Crystals that contain sulfur and their calculated volume per atom and density

Calculations with LDA in VASP give the volume per atom and density for the 14 crystals that contain sulfur in the table below. The mean atomic mass is not a result of the calculations. It follows directly from the formula of each crystal.

```
crystal           structure  mean atomic mass (u)  volume per atom (Å³)  density (g/cm³)
VTl2CS                P-6m2                100.75                 18.73             8.93
Pb2TeS               P4/mmm                143.51                 29.02             8.21
Sn4Pb4TeSe3S4        I4/mmm                112.27                 26.03             7.16
Mo2TeS3                P3m1                 69.28                 18.56             6.20
Zn2SeS               P4/mmm                 60.45                 16.63             6.03
Cd4Te3S               P-43m                108.06                 30.66             5.85
Ge2TeS                   Cm                 76.23                 22.26             5.69
Zn5CdTe2Se3S             Cm                 80.29                 23.80             5.60
BePbS2                  R3m                 70.08                 21.35             5.45
ZrSeS                  P3m1                 67.42                 22.38             5.00
ZnCd6S7               I-4m2                 68.88                 23.22             4.93
GaInS3               Cmc2_1                 56.14                 21.38             4.36
GeS2               P4_2/nmc                 45.58                 20.95             3.61
Rb2S           antifluorite                 67.67                 35.62             3.15
```

In most of the table, the mean atomic mass grows with the density, so that a higher density tends to come with a higher mean atomic mass. One exception: Zn2SeS has a higher density than BePbS2 (6.03 g/cm³ against 5.45 g/cm³), while its mean atomic mass is lower (60.45 u against 70.08 u).

Although the atoms of BePbS2 are heavier, it is the less dense of the two. The reason is that they take up more room: 21.35 Å³ per atom against 16.63 Å³ for Zn2SeS. Likewise, Mo2TeS3 has a higher density than Zn5CdTe2Se3S (6.20 g/cm³ and 5.60 g/cm³), while its mean atomic mass is lower: 69.28 u for Mo2TeS3 and 80.29 u for Zn5CdTe2Se3S. The volume per atom explains the result. For Zn5CdTe2Se3S it is 23.80 Å³, for Mo2TeS3 only 18.56 Å³, and this difference outweighs the heavier atoms of Zn5CdTe2Se3S, so Zn5CdTe2Se3S is less dense. The density ranges from 3.15 g/cm³ for Rb2S up to 8.93 g/cm³ for VTl2CS. Densities from LDA are usually slightly too high, because the volumes come out slightly smaller than measured. Whether all of these crystals can be made is not something these calculations reveal. Some exist only on paper.